The following table gathers calculated values of the formation energy, electron–phonon coupling constant and mean nearest-neighbour distance for 10 crystals that contain tantalum. All of them come from PBEsol calculations carried out in the unnamed code.

| crystal | structure | formation energy (eV/atom) | electron–phonon coupling λ | mean nearest-neighbour distance (Å) |
|---|---|---|---|---|
| ZrTaC2 | P4/nmm | −0.8150 | 0.5 | 2.22 |
| HfTaCN | R3m | −1.2231 | 0.7 | 2.22 |
| ZrTa2MoSi2 | Fmm2 | −0.5742 | 0.3 | 2.60 |
| Zr3TaC4 | Cmmm | −0.9066 | 0.4 | 2.28 |
| TiTa3C4 | P4/mmm | −0.7819 | 0.6 | 2.17 |
| TaMo3 | Cmmm | −0.0725 | 0.3 | 2.70 |
| TaNbC | P3m1 | −0.6113 | 0.2 | 2.18 |
| BaTaO3 | cubic perovskite | −2.9902 | 0.2 | 2.20 |
| Ta3W2 | I4/mmm | −0.0875 | 0.5 | 2.77 |
| TaMo | CsCl type | −0.1882 | 0.3 | 2.77 |

No clear connection between the formation energy and the electron–phonon coupling constant emerges from these data. Averaged over the 5 crystals that contain carbon, the electron–phonon coupling constant is 0.5, compared with 0.3 for the remaining ones.